Crystals that contain niobium and their calculated density and mean nearest-neighbour distance

For 14 crystals that contain niobium, the density and mean nearest-neighbour distance given here were obtained from MACE-MPA-0 calculations carried out with MACE 0.3.16. The mean atomic mass needs no calculation of the crystal and is obtained from the formula alone.

| crystal | mean atomic mass (u) | density (g/cm³) | mean nearest-neighbour distance (Å) |
|---|---|---|---|
| NbVO5 (Cm) | 32.0 | 3.9 | 1.800 |
| TiNbV2O8 (P2/m) | 30.9 | 4.6 | 1.981 |
| ZrTi2NbO8 (C222) | 34.0 | 4.3 | 2.011 |
| Nb2VRuO8 (Immm) | 38.8 | 5.6 | 2.016 |
| Hf2NbCr2MoN6 (Amm2) | 61.2 | 9.5 | 2.081 |
| SrSc2NbO6 (Pmc2_1) | 36.6 | 5.0 | 2.127 |
| TiNbN2 (Fd-3m) | 42.2 | 6.9 | 2.144 |
| TaNb3C4 (R-3m) | 63.5 | 9.3 | 2.239 |
| Nb8C3N5 (Amm2) | 53.1 | 7.9 | 2.242 |
| HfNbCN (P4/mmm) | 74.4 | 10.7 | 2.255 |
| HfNb3Al2C2 (P3m1) | 66.9 | 7.3 | 2.376 |
| Ta2NbP3 (Pmc2_1) | 91.3 | 9.5 | 2.468 |
| NbFe3 (Cu3Au type) | 65.1 | 8.6 | 2.611 |
| NbAlMo2 (Heusler) | 77.9 | 8.0 | 2.764 |

The mean nearest-neighbour distance ranges from 1.800 Å for NbVO5 up to 2.764 Å for NbAlMo2. In general, a higher mean atomic mass goes along with a larger mean nearest-neighbour distance in this set. Hf2NbCr2MoN6 and TiNbN2 go against this: Hf2NbCr2MoN6 has the higher mean atomic mass of the two (61.2 u against 42.2 u), yet its mean nearest-neighbour distance is smaller (2.081 Å against 2.144 Å).